### Volume per atom, transverse speed of sound and longitudinal speed of sound calculated for crystals that contain cobalt

The volume per atom, transverse speed of sound and longitudinal speed of sound of 7 crystals that contain cobalt are listed in the table below. All values were calculated at the PET-OMAD-S level with UPET 0.3.1.

| crystal | structure | volume per atom (Å³) | transverse speed of sound (km/s) | longitudinal speed of sound (km/s) |
|---|---|---|---|---|
| Na2LiCo3O6 | C2/m | 8.885 | 4.327 | 7.28 |
| AlCo2CuO4 | C2/m | 9.788 | 3.720 | 7.15 |
| ZrCo2Si2 | I4/mmm | 13.142 | 3.990 | 6.95 |
| Al3Co2Ir | P-3m1 | 12.054 | 3.353 | 6.07 |
| ZrCoAs | half-Heusler | 16.103 | 3.214 | 5.75 |
| CoSbS | P2_13 | 15.918 | 3.422 | 5.73 |
| In2CoAg3O6 | C2/m | 13.220 | 2.225 | 4.95 |

Of all entries, ZrCoAs shows the largest volume per atom (16.103 Å³) and Na2LiCo3O6 the smallest (8.885 Å³). On the whole, crystals with a higher longitudinal speed of sound are found to have a smaller volume per atom. A deviation is observed for ZrCoAs compared with In2CoAg3O6. Its longitudinal speed of sound is higher (5.75 km/s against 4.95 km/s), but its volume per atom (16.103 Å³) is larger than that of In2CoAg3O6 (13.220 Å³). For the 3 crystals that contain oxygen, the volume per atom averages 10.631 Å³, against 14.304 Å³ for all other entries.